### Computed band gap and net spin moment per atom for a set of films that contain gadolinium

This table gathers calculated values of the band gap and net spin moment per atom for 11 films that contain gadolinium. All of them come from HSE06 calculations run in VASP. Structural relaxation was carried out earlier with PBEsol, and the relaxed structures served as input for these calculations.

```
crystal	crystal structure	film	band gap (eV)	net moment per atom (μB)
La2GdP3(001)	–	8 Å, La at the surface	0.00	1.16
GdY2P3(001)	–	8 Å, Y at the surface	0.00	1.16
GdZr2P3(001)	–	8 Å, Zr at the surface	0.00	1.18
GdScO3(11-20)	–	7 Å, Sc at the surface	4.14	1.40
LaGdO3(11-20)	–	7 Å, La at the surface	3.56	1.40
GdGaO3(11-20)	–	7 Å, Ga at the surface	3.15	1.40
GdCl3(0001)	P6_3/m	8.1 Å	6.35	1.75
KGdS2(11-20)	R-3m	6.1 Å	2.50	1.75
GdYS2(001)	–	11 Å, Gd at the surface	0.00	1.78
Gd2O3(11-20)	–	7 Å, Gd at the surface	3.65	2.80
GdP(001)	–	8 Å, Gd at the surface	0.00	3.49
```

Within this set of crystals, the band gap does not depend on the net spin moment per atom in any evident manner. If the crystals that contain phosphorus are taken separately, their 4 values of band gap average 0.00 eV, whereas the others average 3.34 eV.